The table gives the outward shift of the neighbours, maximum shift of a host atom and defect formation energy calculated for 7 point defects in crystals that contain gallium. The calculations were performed with GPAW 26.7.0 at the PBEsol level.

| crystal | crystal structure | defect | mean outward shift of neighbours (Å) | max. shift of a host atom (Å) | defect formation energy (eV) |
|---|---|---|---|---|---|
| GaSb | I-4m2 | Ga vacancy, +3% biaxial strain in the (001) plane, cell of 31 atoms | −0.31 | 0.33 | 2.2 |
| GaAlAs2 | R3m | As-on-Ga antisite (site 2 of 2), cell of 32 atoms | 0.10 | 0.11 | 2.0 |
| AlGa2InAs4 | P3m1 | As-on-Ga antisite (site 2 of 2), cell of 32 atoms | 0.10 | 0.11 | 1.7 |
| GaMo2C | P6_3/mmc | Mo vacancy, cell of 31 atoms | −0.10 | 0.10 | 1.4 |
| GaInAs2 | Cm | In-on-Ga antisite (site 1 of 3), cell of 24 atoms | 0.11 | 0.12 | 0.3 |
| Al5Ga2As7 | C2 | Ga-on-Al antisite (site 3 of 3), cell of 28 atoms | 0.01 | 0.01 | 0.3 |
| ZrAl2Ga | I4/mmm | Ga-on-Al antisite, cell of 36 atoms | 0.00 | 0.03 | −0.1 |

A tendency for the maximum shift of a host atom to be larger in crystals whose defect formation energy is higher can be seen in the table. An exception is found for the As-on-Ga antisite in GaAlAs2 and the In-on-Ga antisite in GaInAs2. The defect formation energy of the As-on-Ga antisite in GaAlAs2 is higher (2.0 eV against 0.3 eV), yet its maximum shift of a host atom is smaller (0.11 Å against 0.12 Å). The largest maximum shift of a host atom in the table is found for the Ga vacancy in GaSb (0.33 Å), and the smallest for the Ga-on-Al antisite in Al5Ga2As7 (0.01 Å). Neutral defects are assumed throughout, and the pure elements serve as the reservoir with which atoms are exchanged.